Calculated elastic constant C33, elastic constant C12 and lattice parameter a of crystals of space group I-42m

We calculated the elastic constant C33, elastic constant C12 and lattice parameter a of 14 crystals of space group I-42m with GFN1-xTB, using tblite, and collected the results in the table below.

| crystal | C33 (GPa) | C12 (GPa) | a (Å) |
|---|---|---|---|
| B4AsP3 | 296 | 89.69 | 4.610 |
| InB3P4 | 190 | 87.71 | 4.962 |
| Si7Sn | 125 | 67.03 | 5.687 |
| Al4AsP3 | 101 | 53.69 | 5.557 |
| Al4SbAsP2 | 94 | 57.97 | 5.629 |
| Al4As3P | 94 | 55.18 | 5.569 |
| Ge7Pb | 94 | 49.67 | 5.940 |
| Ga4SbAsP2 | 91 | 49.36 | 5.801 |
| Ga4SbAs2P | 86 | 45.57 | 5.827 |
| In4AsP3 | 84 | 53.27 | 5.994 |
| In4SbP3 | 79 | 54.55 | 6.088 |
| In4SbAsP2 | 73 | 52.60 | 6.123 |
| In4As3P | 70 | 49.09 | 6.050 |
| Cu2HgI4 | 30 | 13.41 | 6.113 |

Of all the crystals listed, In4SbAsP2 has the largest lattice parameter a at 6.123 Å, while B4AsP3 has the smallest at 4.610 Å. Crystals with a larger lattice parameter a tend to have a lower elastic constant C33, though not in every case.

One exception is Si7Sn compared with Al4As3P: Si7Sn has the larger lattice parameter a of the two (5.687 Å against 5.569 Å), yet its elastic constant C33 is higher (125 GPa against 94 GPa). The same happens with Ge7Pb and Ga4SbAsP2. The lattice parameter a of Ge7Pb, at 5.940 Å, is larger than the 5.801 Å of Ga4SbAsP2, but the elastic constant C33 of Ge7Pb is higher, at 94 GPa against 91 GPa.